**Results for crystals that contain fluorine: minimum direct gaps**

Below are 6 crystals that contain fluorine with their minimum direct gaps. The values come from calculations with PBEsol+D3(BJ), run in VASP 6.6.1. The geometries come from an earlier relaxation with HSE06+D3. The mean atomic mass is fixed by the formula. It is not an output of the calculations.

```
crystal  structure  mean atomic mass (u)  minimum direct gap (eV)
SiF4          C2/c                    21                    7.902
CF4           C2/c                    18                    9.427
PbF4          C2/c                    57                    1.082
AsOF            Cc                    37                    4.231
SnF4          C2/c                    39                    2.653
GeF4          C2/c                    30                    5.850
```

At 9.427 eV, the minimum direct gap of CF4 is the largest here. The minimum direct gap of PbF4, 1.082 eV, is the smallest. The crystal ranked first in mean atomic mass is last in minimum direct gap, and so on down the whole list. The minimum direct gap falls steadily in the series CF4 9.427 eV, SiF4 7.902 eV, GeF4 5.850 eV, SnF4 2.653 eV, PbF4 1.082 eV, in which one element moves down its group.